Computed Young's modulus, formation energy, mean nearest-neighbour distance and elastic constant C13 in a set of crystals that contain tin

Listed here are 6 crystals that contain tin together with their Young's modulus, formation energy, mean nearest-neighbour distance and elastic constant C13. The values were computed with vdW-DF-C09 in SIESTA 5.4.2.

| crystal | Young's modulus (GPa) | formation energy (eV/atom) | mean nearest-neighbour distance (Å) | C13 (GPa) |
|---|---|---|---|---|
| MgSnN2 (P3m1) | 134 | -0.5219 | 2.0680 | 64 |
| SnPbO2 (P4/nmm) | 45 | -1.2950 | 2.2925 | 18 |
| Li2ZnSnS4 (I-42m) | 50 | -1.0236 | 2.3788 | 35 |
| MoSnS4 (P-6m2) | 73 | -0.6445 | 2.5183 | 16 |
| NbSn3S8 (P-3m1) | 60 | -0.7373 | 2.5394 | 22 |
| SrInSn (P6_3/mmc) | 55 | -0.6228 | 3.0685 | 24 |

A higher Young's modulus mostly goes together with a higher formation energy in this table. Against the tendency, MoSnS4 shows a higher Young's modulus than SrInSn (73 GPa against 55 GPa) together with a lower formation energy (-0.6445 eV/atom against -0.6228 eV/atom). Of all entries, MgSnN2 has the highest Young's modulus (134 GPa) and SnPbO2 the lowest (45 GPa).